**Table of elastic constant C33, bulk modulus and elastic constant C44 for crystals of space group P-3m1**

The elastic constant C33, bulk modulus and elastic constant C44 of 10 crystals of space group P-3m1 are listed below. They were computed with the unnamed code, using PBEsol.

\begin{tabular}{lrrr}
\hline
crystal & C33 (GPa) & bulk modulus (GPa) & C44 (GPa) \\
\hline
Fe2N3 & 655.57 & 243.2 & 114.3 \\
Sc5AlN6 & 459.81 & 218.5 & 152.9 \\
Ta2NbP3 & 251.87 & 193.1 & 148.1 \\
In3Rh2 & 243.88 & 132.0 & 38.9 \\
Nb2N3 & 747.85 & 318.2 & 143.6 \\
Ga2InN3 & 447.44 & 209.2 & 115.5 \\
Sm2TeS2 & 69.90 & 51.4 & 26.5 \\
TiCrSb2 & 137.83 & 98.6 & 102.0 \\
ZnNiGe2 & 196.51 & 100.8 & 43.1 \\
Sc5InN6 & 412.94 & 207.9 & 126.7 \\
\hline
\end{tabular}

The elastic constant C33 is highest for Nb2N3, with 747.85 GPa. It is lowest for Sm2TeS2, with 69.90 GPa. The order by elastic constant C33 and the order by bulk modulus are identical. If only the 5 crystals that contain nitrogen are counted, the mean elastic constant C33 is 544.72 GPa. The other crystals give a mean of 180.00 GPa.